With PW91 in SIESTA, the band gaps were calculated for 9 crystals with the spinel structure. The results are listed in the table. The crystal structures were relaxed beforehand with PBE. This is a different method. The mean atomic mass is not a result of the calculations. It follows from the formula. As a rule, band gaps from PW91 are smaller than measured ones.

| crystal | mean atomic mass (u) | band gap (eV) |
|---|---|---|
| MgSc2Se4 | 61 | 1.12 |
| Sc2MnS4 | 39 | 0.67 |
| MgCr2Se4 | 63 | 0.81 |
| Lu2MgSe4 | 99 | 1.39 |
| CoRh2O4 | 47 | 0.43 |
| Mn2ZnS4 | 43 | 0.00 |
| MgIn2Se4 | 81 | 0.75 |
| Y2MgSe4 | 74 | 1.32 |
| Mn2CdS4 | 50 | 0.00 |

The crystals that contain selenium number 5. A mean band gap of 1.08 eV is found for them, against 0.28 eV for the rest. On the whole, the band gap is larger in crystals whose mean atomic mass is higher. The trend is not without exceptions.

Against this tendency, the band gap of Mn2CdS4 (0.00 eV) is smaller than that of Sc2MnS4 (0.67 eV), although Mn2CdS4 has a higher mean atomic mass (50 u against 39 u). The same kind of deviation is also seen when MgIn2Se4 is compared with MgSc2Se4. A higher mean atomic mass is computed for MgIn2Se4 (81 u against 61 u). Even so, a smaller band gap is computed for MgIn2Se4 (0.75 eV) than for MgSc2Se4 (1.12 eV).